Computed elastic constant C13, elastic constant C11, maximum zone-centre phonon frequency without LO shift and elastic constant C33 for a set of crystals that contain arsenic

For 12 crystals that contain arsenic, the elastic constant C13, elastic constant C11, maximum zone-centre phonon frequency without LO shift and elastic constant C33 were computed with PET-OMAD-S using UPET 0.3.1, and the results are collected in the following table.

\begin{tabular}{lrrrr}
\hline
crystal & C13 (GPa) & C11 (GPa) & max. phonon at Γ, no LO shift (cm⁻¹) & C33 (GPa) \\
\hline
YAsO4 (I4\_1/amd) & 91 & 232.19 & 850.94 & 308 \\
SbAsO4 (I4\_1/a) & 94 & 175.23 & 738.93 & 172 \\
Al5AsP4 (I-4) & 61 & 125.31 & 427.23 & 116 \\
AlIn2AsP2 (P3m1) & 37 & 111.91 & 413.79 & 126 \\
GaAl3As4 (P-4m2) & 50 & 123.18 & 380.15 & 98 \\
Zn3TlAs2P (P-6m2) & 45 & 86.79 & 358.34 & 88 \\
Mg2CdAsP (P3m1) & 34 & 101.85 & 298.02 & 93 \\
Ga2In5SbAs6 (R3m) & 31 & 87.31 & 247.31 & 101 \\
KZnAs (P6\_3/mmc) & 12 & 100.63 & 241.70 & 44 \\
CdSnAs2 (I-42d) & 43 & 75.81 & 222.37 & 73 \\
KSnAs (P6\_3mc) & 17 & 50.52 & 209.30 & 38 \\
LaTlAsCl (R3m) & 10 & 53.08 & 172.49 & 26 \\
\hline
\end{tabular}

The lowest elastic constant C33 was calculated for LaTlAsCl, 26 GPa, whereas YAsO4 reaches the highest elastic constant C33 in the set, 308 GPa. In general, the maximum zone-centre phonon frequency without LO shift is higher where the elastic constant C33 is higher. Compare Ga2In5SbAs6 and Zn3TlAs2P: the elastic constant C33 is higher for Ga2In5SbAs6 (101 GPa against 88 GPa), whereas the maximum zone-centre phonon frequency without LO shift of Ga2In5SbAs6 is lower (247.31 cm⁻¹ against 358.34 cm⁻¹). This does not follow the tendency.